**Films with (100) faces compared by mean nearest-neighbour distance, surface energy and density of states near the Fermi level**

This memo covers 10 films with (100) faces. Their mean nearest-neighbour distance, surface energy and density of states near the Fermi level come from PBE calculations run in GPAW and are given in the table that follows.

| crystal | crystal structure | film | mean nearest-neighbour distance (Å) | surface energy (J/m²) | DOS within 0.2 eV of the Fermi level (states/eV per atom) |
|---|---|---|---|---|---|
| WMo(100) | Cmmm | 9.5 Å | 2.6622 | 3.6 | 1.04 |
| TiW4(100) | C2/m | 12.9 Å | 2.6397 | 3.4 | 0.71 |
| TaVN(100) | P4/nmm | 6.1 Å | 2.0594 | 3.0 | 0.96 |
| TiMo(100) | Cmmm | 9.5 Å | 2.6218 | 2.4 | 1.36 |
| VMnP(100) | P4/nmm | 3.5 Å | 2.3934 | 2.2 | 1.17 |
| YNi2Si2(100) | I4/mmm | 7.9 Å | 2.3955 | 1.8 | 0.68 |
| PtSi(100) | Pnma | 11.3 Å | 2.4133 | 1.5 | 0.29 |
| WO2(100) | rutile | 15.0 Å | 1.9500 | 1.4 | 0.25 |
| ScCu3(100) | I4/mmm | 5.9 Å | 2.6440 | 1.3 | 0.59 |
| PdPtSi2(100) | Pmn2_1 | 3.6 Å | 2.4363 | 1.1 | 0.65 |

Sorting by surface energy and by density of states near the Fermi level gives broadly similar orders, since crystals with a higher surface energy tend to have a higher density of states near the Fermi level. TiW4(100) and VMnP(100) go against this tendency. The surface energy of TiW4(100) (3.4 J/m²) is higher than that of VMnP(100) (2.2 J/m²), yet its density of states near the Fermi level (0.71 states/eV per atom) is lower than the density of states near the Fermi level of VMnP(100) (1.17 states/eV per atom). The highest density of states near the Fermi level in the table belongs to TiMo(100), and the lowest density of states near the Fermi level belongs to WO2(100).